We calculated the substitution energy and maximum gap near the Fermi level of 12 cobalt-doped crystals with PBEsol, using VASP 6.6.1. The results are listed below.

```
crystal,crystal structure,defect,substitution energy (eV),max. gap near the Fermi level (eV)
Ba6Ni5O15,R32,"Co-doped, cell of 26 atoms",-0.790,0.3
ScInN2,P4/mmm,"Co-doped, cell of 32 atoms",0.866,0.5
HfZnCu2S4,I-4,"Co-doped, cell of 32 atoms",1.061,0.3
AlAgS2,I-42d,"Co-doped, cell of 32 atoms",1.107,0.4
Si7Ge,Cm,"Co-doped, cell of 32 atoms",1.436,0.2
MgMn2O4,Fddd,"Co-doped, cell of 28 atoms",2.012,0.2
CrBO3,R-3c,"Co-doped, cell of 40 atoms",2.637,0.6
SiN2,Pa-3,"Co-doped, cell of 48 atoms",3.262,2.3
LiNbO3,R3c,"Co-doped, cell of 40 atoms",3.728,1.3
CsLiMoO4,F-43m,"Co-doped, cell of 28 atoms",4.337,1.9
LiBO2,I-42d,"Co-doped, cell of 32 atoms",5.792,3.8
CaF2,fluorite,"Co-doped, cell of 24 atoms",7.566,2.4
```

The substitution energy ranges from -0.790 eV for Co-doped Ba6Ni5O15 to 7.566 eV for Co-doped CaF2. Compared pair by pair, the crystal whose substitution energy is higher usually has the larger maximum gap near the Fermi level too. The tendency does not hold for Co-doped MgMn2O4 and Co-doped ScInN2. Although Co-doped MgMn2O4 has a higher substitution energy (2.012 eV against 0.866 eV), its maximum gap near the Fermi level of 0.2 eV is smaller than the 0.5 eV of Co-doped ScInN2. Likewise, the maximum gap near the Fermi level of Co-doped Si7Ge is smaller than that of Co-doped Ba6Ni5O15 (0.2 eV against 0.3 eV), even though Co-doped Si7Ge has the higher substitution energy, 1.436 eV against -0.790 eV. The 3 crystals that contain lithium have a mean substitution energy of 4.619 eV, the others a mean of 2.129 eV.

The defects carry no charge. Atoms removed or added are exchanged with the pure elements.